The table lists the Poisson's ratio, transverse speed of sound, volume per atom and bulk modulus of 16 crystals of space group Pm-3m, calculated with PET-OMat-S in UPET 0.3.1.

```
crystal	Poisson's ratio	transverse speed of sound (km/s)	volume per atom (Å³)	bulk modulus (GPa)
Sc3TiN4	0.18	6.035	11.0	204
MnAlCo2	0.28	3.625	11.6	186
HoY3N4	0.19	4.187	14.7	156
Ni3RuSi8	0.38	2.894	13.8	156
Ni3PdSi8	0.41	2.307	14.1	138
Cd3CoO4	0.35	2.462	12.9	137
Al4AsP3	0.28	3.712	17.0	88
GaAl3As4	0.30	2.729	18.9	80
La4SeS3	0.33	2.277	26.2	79
La4Se3S	0.33	2.033	27.7	67
Mg8Si3Ge	0.21	4.462	21.6	62
Ca3GeN	0.22	3.479	22.4	53
Pb4SeS3	0.28	1.824	27.9	48
Ca3GeP	0.24	3.069	31.4	36
Ca3GeAs	0.25	2.741	33.4	33
Na3LiCl4	0.23	2.698	21.8	23
```

Ni3PdSi8 has the highest Poisson's ratio in the table (0.41) and Sc3TiN4 the lowest (0.18). The transverse speed of sound tends to fall as the Poisson's ratio rises. Ni3RuSi8 and Pb4SeS3 go against this: Ni3RuSi8 has the higher Poisson's ratio (0.38 against 0.28), yet its transverse speed of sound is higher (2.894 km/s against 1.824 km/s). In the series Ca3GeN 0.22, Ca3GeP 0.24, Ca3GeAs 0.25, only one element changes, going down a group, and the Poisson's ratio rises at each step. Splitting the table, the 3 crystals that contain nitrogen average 0.20 in Poisson's ratio, while the others average 0.30.